## Calculated density, maximum atomic spin moment and volume per atom of crystals of three elements

The table lists 8 crystals of three elements with their density, maximum atomic spin moment and volume per atom. All values come from PBEsol calculations run in the unnamed plane-wave code.

```
crystal	structure	density (g/cm³)	max. spin moment of an atom (μB)	volume per atom (Å³)
FeSbO3	P4mm	5.85	3.422	12.8
PrZn3Si2	P6/mmm	6.45	2.034	16.9
MnAlNi2	P4/mmm	7.09	3.174	11.7
Zr3VN4	Cmmm	7.14	0.896	11.1
Ti3Fe3Sn2	P-6m2	7.40	1.985	15.4
CeMn2Ge2	I4/mmm	7.94	1.888	16.5
TaMnB2	Amm2	11.00	1.625	9.7
Co3IrRu2	P-3m1	12.91	1.743	12.2
```

Now compare the maximum atomic spin moment with the density. Crystals whose maximum atomic spin moment is larger mostly have a lower density. This is a tendency, not a strict rule. Not every pair follows this. For CeMn2Ge2, the maximum atomic spin moment is 1.888 μB, above the 0.896 μB of Zr3VN4. But the density of CeMn2Ge2 is 7.94 g/cm³, which is higher than the 7.14 g/cm³ of Zr3VN4. Co3IrRu2 has the highest density here, 12.91 g/cm³. FeSbO3 has the lowest, 5.85 g/cm³.